Computed mean nearest-neighbour distance and density of crystals of space group P4_32_12

The following table covers 7 crystals of space group P4_32_12. It shows their calculated mean nearest-neighbour distance and density, obtained with MACE-MPA-0 in MACE 0.3.16. One column needs no calculation at all. The mean atomic mass comes straight from the chemical formula.

| crystal | mean nearest-neighbour distance (Å) | density (g/cm³) | mean atomic mass (u) |
|---|---|---|---|
| Ba3Sn2 | 3.342 | 5.40 | 129.88 |
| Sn | 2.916 | 6.20 | 118.71 |
| Ag2S | 2.568 | 6.53 | 82.60 |
| Ge | 2.519 | 5.49 | 72.63 |
| Cu2S | 2.302 | 5.89 | 53.05 |
| Si | 2.371 | 2.59 | 28.09 |
| C | 1.549 | 3.64 | 12.01 |

On the whole, a larger mean nearest-neighbour distance goes with a higher mean atomic mass in this table. A few crystals may not follow this. Si and Cu2S go against this tendency. Si has the larger mean nearest-neighbour distance of the two (2.371 Å and 2.302 Å), but its mean atomic mass of 28.09 u is lower than that of Cu2S, which is 53.05 u. The largest mean nearest-neighbour distance in this set belongs to Ba3Sn2, and the smallest mean nearest-neighbour distance belongs to C. Their values are 3.342 Å and 1.549 Å.